Volume per atom, shear modulus, Debye temperature and formation energy, calculated for crystals that contain antimony

We calculated volume per atom, shear modulus, Debye temperature and formation energy for 8 crystals that contain antimony with PBE, running the unnamed code. The values follow. Calculated with PBE, volumes usually exceed measured ones slightly, so densities are slightly underestimated. Some of these crystals exist only on paper, and calculations like these do not tell whether all of them can be made.

| crystal | volume per atom (Å³) | shear modulus (GPa) | elastic Debye temperature (K) | formation energy (eV/atom) |
|---|---|---|---|---|
| AlGaSbAs (Pm) | 26.737 | 32.5 | 294.97 | -0.2552 |
| AlSbO3 (cubic perovskite) | 10.624 | 112.3 | 642.59 | -1.8164 |
| Ti4Co4Sb3As (P-43m) | 16.482 | 78.2 | 426.82 | -0.6769 |
| AlGa2In2Sb5 (R3m) | 32.625 | 23.2 | 220.60 | -0.1245 |
| InBSbP (R3m) | 22.338 | 44.3 | 342.95 | 0.1144 |
| Ga4Sb2AsP (Pm) | 25.910 | 34.5 | 291.81 | -0.2281 |
| GaIn2SbAs2 (P-3m1) | 24.033 | 18.8 | 195.96 | -0.0047 |
| InSb (Cmcm) | 29.341 | 17.9 | 175.77 | -0.0058 |

Where the shear modulus is higher, the Debye temperature is mostly higher too. An exception is Ga4Sb2AsP. Its shear modulus, 34.5 GPa, is higher than that of AlGaSbAs, 32.5 GPa, but its Debye temperature, 291.81 K, is lower than the 294.97 K of AlGaSbAs. The Debye temperature averages 233.82 K among the 4 crystals that contain indium and 414.05 K among the rest.